Young's modulus, maximum zone-centre phonon frequency without LO shift and transverse speed of sound of crystals of space group Pm from calculation

Collected here are the Young's modulus, maximum zone-centre phonon frequency without LO shift and transverse speed of sound of 11 crystals of space group Pm. None of the values is taken from experiment, since each was obtained in an EAM calculation with LAMMPS.

| crystal | Young's modulus (GPa) | max. phonon at Γ, no LO shift (cm⁻¹) | transverse speed of sound (km/s) |
|---|---|---|---|
| Cu3AgPt2 | 118 | 243 | 1.8 |
| Fe3Pd5 | 147 | 245 | 2.3 |
| Fe3Pt5 | 171 | 255 | 1.9 |
| Fe2Ni3Pd3 | 115 | 270 | 2.1 |
| Fe7Ni3Pt4 | 118 | 272 | 1.8 |
| Fe5Ni4Pt3 | 126 | 279 | 1.9 |
| FeCoNiPt | 137 | 292 | 2.0 |
| AlCu2Ag | 87 | 305 | 2.1 |
| Fe3Co3Ni5Pt | 160 | 305 | 2.4 |
| Fe9CoPdPt | 210 | 315 | 2.8 |
| Fe3Co4Pd | 173 | 324 | 2.7 |

For the 4 crystals that contain palladium, the mean transverse speed of sound is 2.5 km/s, and for all other crystals in the table it is 2.0 km/s. Crystals with a higher transverse speed of sound tend to have a higher maximum zone-centre phonon frequency without LO shift as well, although the trend is not strict. Not all crystals follow the trend, as Fe3Pd5 and Fe5Ni4Pt3 show. The transverse speed of sound is higher for Fe3Pd5 (2.3 km/s versus 1.9 km/s), but the maximum zone-centre phonon frequency without LO shift of Fe3Pd5, 245 cm⁻¹, is lower than that of Fe5Ni4Pt3, 279 cm⁻¹. The same kind of deviation also occurs for Fe3Pt5 relative to Fe7Ni3Pt4, where a higher transverse speed of sound (1.9 km/s versus 1.8 km/s) is accompanied by a maximum zone-centre phonon frequency without LO shift that is lower (255 cm⁻¹ versus 272 cm⁻¹).